Crystals that contain lead: minimum direct gap and volume per atom

Listed here are 8 crystals that contain lead together with their minimum direct gap and volume per atom, each value having been calculated at the r2SCAN level in VASP. Calculations of this kind do not show whether all of these crystals can be made, and some of them exist only on paper.

```
crystal,structure,minimum direct gap (eV),volume per atom (Å³)
SiPbO3,cubic perovskite,3.73,10.104
ZrSn2Pb3O9,Cmmm,3.14,13.892
Ti2SnPb3O9,Pm,2.57,13.069
Zr3SnPb2O9,P4/mmm,2.54,14.373
MgHfTiPbO6,F-43m,2.50,12.594
Cd4PbSe5,C2/m,1.32,24.182
CdPb3Te4,Imma,1.06,33.315
ZnSn2Pb3Se6,P4mm,0.39,27.549
```

As a rule, those crystals whose minimum direct gap is larger have a volume per atom that is smaller. Not every pair follows the trend. ZrSn2Pb3O9, whose minimum direct gap is larger than that of MgHfTiPbO6 (3.14 eV versus 2.50 eV), has a volume per atom of 13.892 Å³, which is larger than the 12.594 Å³ found for MgHfTiPbO6. For the 5 crystals that contain oxygen, the minimum direct gap averages 2.90 eV. The other crystals have a mean value of 0.92 eV. Of all the entries, SiPbO3 shows the largest minimum direct gap (3.73 eV) and ZnSn2Pb3Se6 the smallest (0.39 eV).